Results for crystals of space group P3m1 (longitudinal speed of sound and minimum optical phonon frequency)

Here are 18 crystals of space group P3m1. For each I give the longitudinal speed of sound and minimum optical phonon frequency as I calculated them at the PET-MAD-S 1.6 level with UPET.

| crystal | longitudinal speed of sound (km/s) | min. optical phonon at Γ (cm⁻¹) |
|---|---|---|
| B4PN3 | 13.356 | 231 |
| NbSi2C3 | 8.956 | 78 |
| Ti3Mo3C2N4 | 8.582 | 94 |
| Sc3AlGa2N6 | 7.682 | 65 |
| Ga5BAs2N4 | 6.389 | 50 |
| Ti2AlRu | 5.771 | 107 |
| ZrCdN2 | 5.768 | 73 |
| Hf3TiAl2C2 | 5.703 | 61 |
| TaWC | 5.394 | 104 |
| Ta3MoC2 | 5.353 | 50 |
| CaAlAs | 5.330 | 163 |
| Al3CuAg | 5.268 | 99 |
| AlGa2SbAs2 | 4.701 | 51 |
| InBSbAs | 4.521 | 59 |
| Zn6Se5S | 4.476 | 33 |
| Al2GaSb3 | 4.315 | 43 |
| Mg2HgTe2S | 3.562 | 27 |
| Ga5GePb2 | 3.165 | 24 |

I get the highest minimum optical phonon frequency for B4PN3 (231 cm⁻¹) and the lowest minimum optical phonon frequency for Ga5GePb2 (24 cm⁻¹). Where the longitudinal speed of sound is higher, the minimum optical phonon frequency is mostly higher as well. Compare Sc3AlGa2N6 with CaAlAs. The longitudinal speed of sound of Sc3AlGa2N6 is 7.682 km/s, that of CaAlAs 5.330 km/s, but the minimum optical phonon frequency of Sc3AlGa2N6, 65 cm⁻¹, is lower than that of CaAlAs, 163 cm⁻¹.